Calculated values of lattice parameter a and density for crystals of space group Im-3m that contain silver

I computed the lattice parameter a and density of 7 crystals of space group Im-3m that contain silver at the PBEsol level with GPAW, and the table below summarizes the values. The mean atomic mass in the table is not a result of the calculations but follows directly from the chemical formula.

| crystal | a (Å) | mean atomic mass (u) | density (g/cm³) |
|---|---|---|---|
| Ta7Ag | 6.54 | 171.8 | 16.4 |
| AgMo7 | 6.28 | 97.4 | 10.5 |
| LiZn3Ag4 | 6.21 | 79.3 | 8.8 |
| AgTe3 | 6.01 | 122.7 | 7.5 |
| Li3ZnAg4 | 6.20 | 64.7 | 7.2 |
| AgSe3 | 5.47 | 86.2 | 7.0 |
| AgS3 | 5.11 | 51.0 | 5.1 |

- Looking at the densities and lattice parameters a together, a higher density is mostly accompanied by a larger lattice parameter a.
- This does not hold for AgTe3 and Li3ZnAg4. Although the density of AgTe3 is higher (7.5 g/cm³ compared with 7.2 g/cm³), its lattice parameter a of 6.01 Å is smaller than the 6.20 Å of Li3ZnAg4.
- Replacing one element by the elements below it in the same group raises the lattice parameter a at every step, as the series AgS3 5.11 Å, AgSe3 5.47 Å, AgTe3 6.01 Å shows.